# Survey of point defects in crystals that contain tungsten with respect to change in volume per atom, distance to the site's neighbours and density of states near the Fermi level

This section reports calculated change in volume per atom, distance to the site's neighbours and density of states near the Fermi level for 13 point defects in crystals that contain tungsten. All values were obtained with HSE06 as implemented in the unnamed code.

```
crystal    crystal structure                      defect  change in volume (%)  mean distance to neighbours (Å)  DOS within 0.4 eV of the Fermi level (states/eV per atom)
Ta15W                  Pm-3m  Nb-doped, cell of 32 atoms                -0.030                           2.8865                                                      1.042
Nb4WMo3               P4/mmm  Ta-doped, cell of 32 atoms                 0.492                           2.8123                                                      0.633
Ta4Ru3W               I4/mmm  Nb-doped, cell of 32 atoms                -0.005                           2.7492                                                      0.577
Ni4W                    I4/m  Au-doped, cell of 30 atoms                 2.127                           2.6047                                                      0.503
Rh3W                P6_3/mmc  Ag-doped, cell of 24 atoms                 1.023                           2.7391                                                      0.502
Ir3W                P6_3/mmc   V-doped, cell of 24 atoms                -0.754                           2.7062                                                      0.418
W2B                   I4/mcm  Cr-doped, cell of 24 atoms                -1.401                           2.7122                                                      0.399
W                        bcc  Pt-doped, cell of 32 atoms                -0.017                           2.7707                                                      0.373
WN                   WC type                      25% La                18.404                           2.4290                                                      0.239
Nb2WSi3C6               P3m1  Sn-doped, cell of 48 atoms                 4.261                           2.3268                                                      0.217
WB2                 P6_3/mmc  Ta-doped, cell of 48 atoms                 0.351                           2.3501                                                      0.215
WSi2                  I4/mmm  Na-doped, cell of 48 atoms                 0.941                           2.6604                                                      0.101
WB3                     R-3m                       25% V                -1.916                           2.2843                                                      0.084
```

No clear relation between the distance to the site's neighbours and the change in volume per atom can be seen in this table. The largest change in volume per atom in the table belongs to WN with 25% La (18.404 %), the smallest to WB3 with 25% V (-1.916 %).